**Crystals that contain aluminium: mean nearest-neighbour distances**

The table lists the mean nearest-neighbour distances of 11 crystals that contain aluminium, calculated with SCAN in GPAW. The calculations do not produce the mean atomic mass. It follows from the formula.

| crystal | mean nearest-neighbour distance (Å) | mean atomic mass (u) |
|---|---|---|
| Al2PtIr (Heusler) | 2.6012 | 110.32 |
| InAlSb2 (P3m1) | 2.7026 | 96.33 |
| AlAuSe2 (I-42d) | 2.4523 | 95.47 |
| AlIn2SbAs2 (P3m1) | 2.5781 | 88.04 |
| AlInSbAs (P3m1) | 2.6070 | 84.62 |
| LiAlSe2 (I-42d) | 2.4331 | 47.97 |
| Al2AsP (P-4m2) | 2.3994 | 39.96 |
| GaAlP2 (P-4m2) | 2.3668 | 39.66 |
| AlGa2BP4 (P-42m) | 2.1669 | 37.64 |
| Al3AsP2 (P3m1) | 2.3819 | 36.30 |
| AlF3 (ReO3 type) | 1.7953 | 20.99 |

When we move to crystals whose mean nearest-neighbour distance is larger, the mean atomic mass mostly becomes higher too. Compare AlInSbAs with AlAuSe2: the mean nearest-neighbour distance is 2.6070 Å for AlInSbAs and 2.4523 Å for AlAuSe2, while the mean atomic mass is 84.62 u and 95.47 u. So the crystal with the larger mean nearest-neighbour distance here has the lower mean atomic mass. The mean nearest-neighbour distance ranges from 1.7953 Å for AlF3 to 2.7026 Å for InAlSb2. A similar mean nearest-neighbour distance, 2.4523 Å for AlAuSe2 and 2.4331 Å for LiAlSe2, does not bring a similar mean atomic mass. The values are 95.47 u and 47.97 u.